The table below lists 11 films that contain oxygen with their band gap and surface energy, all calculated with PBE in SIESTA.

```
crystal           crystal structure    film  band gap (eV)  surface energy (J/m²)
HfSn3O8(010)                   Cmmm   3.4 Å           0.00                    1.6
Na4IrO4(001)                   I4/m   4.8 Å           0.76                    0.5
TiO2(001)                    rutile   7.4 Å           1.48                    1.6
ScGaIn2O6(11-20)              P-6m2   6.9 Å           1.55                    1.1
MgZnO2(100)                    Ama2   4.9 Å           1.97                    1.4
LaInO3(001)                    Pnma   5.8 Å           2.44                    1.0
BaTa2O6(100)                   Pbam  12.2 Å           2.52                    0.8
ZnBeO2(110)                   I-42d   6.1 Å           2.78                    1.4
MgSiO3(11-20)                   R-3   7.2 Å           3.32                    1.5
ZrHfO4(010)                  P2_1/m   7.2 Å           3.56                    1.0
SiO2(010)                    Pna2_1  14.2 Å           3.89                    1.9
```

Of all the crystals listed, SiO2(010) has the largest band gap at 3.89 eV, while HfSn3O8(010) has the smallest at 0.00 eV. We see no clear link between the band gap and the surface energy for these crystals.